This table collects the calculated work function and density of states near the Fermi level of 12 films with (11-20) faces that contain nitrogen. The unnamed code serves for all calculations, which use r2SCAN.

<table>
<tr><th>crystal</th><th>crystal structure</th><th>film</th><th>work function (eV)</th><th>DOS within 0.2 eV of the Fermi level (states/eV per atom)</th></tr>
<tr><td>ZrHfNbN3(11-20)</td><td>P3m1</td><td>9.5 Å</td><td>3.125</td><td>0.39</td></tr>
<tr><td>MgSc2N(11-20)</td><td>P6_3/mmc</td><td>6.4 Å</td><td>3.158</td><td>0.98</td></tr>
<tr><td>Re3N(11-20)</td><td>P-6m2</td><td>8.4 Å</td><td>4.816</td><td>0.57</td></tr>
<tr><td>Ti2AlN(11-20)</td><td>P6_3/mmc</td><td>6.0 Å</td><td>3.291</td><td>0.62</td></tr>
<tr><td>MoN(11-20)</td><td>P6_3/mmc</td><td>7.1 Å</td><td>4.226</td><td>0.56</td></tr>
<tr><td>ZrTiVN3(11-20)</td><td>P3m1</td><td>7.6 Å</td><td>2.977</td><td>0.52</td></tr>
<tr><td>TiTaCN(11-20)</td><td>R3m</td><td>4.6 Å</td><td>3.812</td><td>0.45</td></tr>
<tr><td>ZrHfCN(11-20)</td><td>R3m</td><td>9.8 Å</td><td>3.040</td><td>0.34</td></tr>
<tr><td>NbMoN2(11-20)</td><td>P3m1</td><td>4.4 Å</td><td>3.735</td><td>0.53</td></tr>
<tr><td>TaN(11-20)</td><td>WC type</td><td>8.9 Å</td><td>4.578</td><td>0.48</td></tr>
<tr><td>Nb2CN(11-20)</td><td>R-3m</td><td>4.7 Å</td><td>3.912</td><td>0.56</td></tr>
<tr><td>ZrMoN2(11-20)</td><td>P-6m2</td><td>7.4 Å</td><td>3.743</td><td>0.70</td></tr>
</table>

Re3N(11-20) has the largest work function in the table (4.816 eV), and ZrTiVN3(11-20) has the smallest work function (2.977 eV). In this set, the work function does not follow the density of states near the Fermi level in any evident way.